**Volumes per atom of crystals of space group R3m**

For 15 crystals of space group R3m, the volumes per atom were calculated with PBE in VASP 6.6.1 and are given in the table. The mean atomic mass follows from the chemical formula alone.

```
crystal,mean atomic mass (u),volume per atom (Å³)
HfTi3WC5,57,10.69
Nb2Si3C5,33,12.01
TiVC,37,12.09
La2VCo16,67,13.17
RbTaO3,63,13.69
MgSnO2,44,15.20
MgHg4O5,91,17.06
LaScSb2O6,52,18.42
HgRuP2,91,21.17
Hf2SiGeO8,49,24.47
Y16Zn3AlNi4,78,24.82
Ga4CdAs4Se,77,24.82
AlIn4Sb3P2,91,31.07
GaIn4Sb5,114,35.23
Cd4Hg3Te6Se,135,35.57
```

Cd4Hg3Te6Se has the largest volume per atom in the set, 35.57 Å³, while HfTi3WC5 has the smallest volume per atom, 10.69 Å³. Crystals with a larger volume per atom tend to have a higher mean atomic mass. The tendency does not hold for Hf2SiGeO8 and La2VCo16. Although Hf2SiGeO8 has a larger volume per atom, 24.47 Å³ against 13.17 Å³, its mean atomic mass of 49 u is lower than the 67 u of La2VCo16. The mean volume per atom is 11.60 Å³ for the 3 crystals that contain carbon and 22.89 Å³ for the others.